Calculated density of states near the Fermi level and distance to the site's neighbours of point defects in crystals that contain gold

This table summarises the density of states near the Fermi level and distance to the site's neighbours of 20 point defects in crystals that contain gold. Each value comes from an r2SCAN calculation run in VASP 6.6.1.

| crystal | crystal structure | defect | DOS within 0.4 eV of the Fermi level (states/eV per atom) | mean distance to neighbours (Å) |
|---|---|---|---|---|
| Zn5Au | P-62m | 20% Al | 0.163 | 2.77 |
| Be4CdAu3 | R3 | 25% Zn | 0.209 | 2.88 |
| AgAu | WC type | 8.33% Cd | 0.225 | 2.92 |
| Cs4Au7Sn2 | R-3m | Al-doped, cell of 26 atoms | 0.231 | 2.60 |
| ZnAu | CsCl type | 12.5% In | 0.238 | 2.84 |
| YAuSn | P6_3mc | 8.33% Cd | 0.251 | 2.99 |
| Au2Bi | cubic Laves | 6.25% Cd | 0.259 | 2.83 |
| GaAu | Pnma | 25% Si | 0.270 | 2.74 |
| Li2CdAu | Heusler | In-doped, cell of 32 atoms | 0.279 | 2.76 |
| In3Ag12Au | Pmmm | 8.33% Cd | 0.280 | 2.97 |
| AgAu3 | Cu3Au type | Mg-doped, cell of 32 atoms | 0.282 | 2.89 |
| Au5Sn | R32 | 5% Pd | 0.284 | 2.93 |
| Au | fcc | Mg-doped, cell of 27 atoms | 0.304 | 2.89 |
| RbIn6Au4 | P-6m2 | 12.5% Cu | 0.317 | 2.84 |
| KIn6Au4 | P-6m2 | 16.7% Cd | 0.319 | 2.91 |
| LiAuSn2 | P-3m1 | Cd-doped, cell of 36 atoms | 0.325 | 2.99 |
| In3Au2Sn | R-3m | 25% Cd | 0.343 | 2.98 |
| LuInAu2 | Heusler | Al-doped, cell of 32 atoms | 0.349 | 2.79 |
| AuSb2 | Pa-3 | As-doped, cell of 24 atoms | 0.392 | 2.70 |
| AuSn | NiAs type | 25% Ti | 0.527 | 2.80 |

Within this set, knowing the distance to the site's neighbours of a crystal says little about its density of states near the Fermi level. A near-identical distance to the site's neighbours, 2.79 Å for Al-doped LuInAu2 and 2.80 Å for AuSn with 25% Ti, does not bring a similar density of states near the Fermi level. The values are 0.349 states/eV per atom and 0.527 states/eV per atom.